The table that follows gathers 7 crystals that contain vanadium together with their maximum atomic spin moment and mean nearest-neighbour distance. The values are not measured but calculated, with PBE as implemented in VASP. Unlike the other columns, the mean atomic mass requires no calculation of the kind described here, since it is fixed by the formula.

```
crystal   structure  mean atomic mass (u)  max. spin moment of an atom (μB)  mean nearest-neighbour distance (Å)
Ba2VSbO6         Pm                    54                              0.60                               2.0260
TaVO4          R-3m                    49                              1.90                               2.0788
Li2VSe2       P-4m2                    45                              2.52                               2.5603
Sr2VSbO6     P4/mmm                    44                              1.72                               2.1559
HfNbV2O8       C2/m                    42                              1.43                               1.9903
VSnO4          Pnc2                    39                              0.98                               1.9049
V2O3           Pnma                    30                              1.67                               2.0097
```

Of the crystals in the table, Li2VSe2 has the largest maximum atomic spin moment, 2.52 μB, and Ba2VSbO6 the smallest, 0.60 μB. A larger maximum atomic spin moment goes, in most cases, with a larger mean nearest-neighbour distance. I note an exception in HfNbV2O8 and Ba2VSbO6. Although HfNbV2O8 has a larger maximum atomic spin moment (1.43 μB) than Ba2VSbO6 (0.60 μB), its mean nearest-neighbour distance of 1.9903 Å is smaller than the 2.0260 Å found for Ba2VSbO6.